**Films with (001) faces that contain oxygen: computed band gap, surface energy and electron affinity**

This table holds 16 films with (001) faces that contain oxygen. Its columns give the band gap, surface energy and electron affinity. All values came from PBE calculations in GPAW 26.7.0.

```
crystal       crystal structure    film  band gap (eV)  surface energy (J/m²)  electron affinity (eV)
GeSnO4(001)              I4_1/a   8.2 Å          1.095                   0.55                   6.711
ZnSnO3(001)                C2/m  12.0 Å          1.542                   0.58                   6.114
Ag2CO3(001)              P2_1/m  15.0 Å          0.786                   0.31                   5.286
TiWO4(001)                 P2/c   9.8 Å          0.463                   0.67                   4.735
SiGeO4(001)                P2/c   7.0 Å          2.702                   1.32                   4.497
WPbO4(001)               I4_1/a  12.2 Å          3.217                   0.23                   4.094
NbInO4(001)                P2/c   7.8 Å          2.467                   1.13                   4.094
HfTiO4(001)              P2_1/c  10.4 Å          2.529                   1.16                   4.038
Al4SiO8(001)               C2/m  14.8 Å          2.572                   1.64                   3.938
YNbO4(001)                 P2/c   8.0 Å          3.572                   0.79                   3.614
Al2O3(001)                 C2/m   5.5 Å          2.945                   0.93                   3.611
ScTaO4(001)                P2/c  10.3 Å          3.305                   1.27                   3.407
ZrO2(001)                P2_1/c   8.0 Å          3.906                   1.14                   3.206
HfO2(001)                P2_1/c   5.3 Å          4.281                   1.20                   2.775
SrO(001)              rock salt  10.4 Å          2.387                   0.51                   1.185
Ba2HfO4(001)             I4/mmm  20.4 Å          2.751                   0.49                   0.936
```

A larger band gap generally went with a smaller electron affinity. This was a tendency, not a strict rule. The tendency failed for WPbO4(001) and SrO(001). WPbO4(001) had a larger band gap (3.217 eV against 2.387 eV). But its electron affinity of 4.094 eV was larger than the 1.185 eV of SrO(001). Of all the crystals, HfO2(001) reached the largest band gap: 4.281 eV. TiWO4(001) had the smallest band gap: 0.463 eV. A similar band gap did not mean a similar electron affinity. SiGeO4(001) and Ba2HfO4(001) had band gap values of 2.702 eV and 2.751 eV, but electron affinity values of 4.497 eV and 0.936 eV.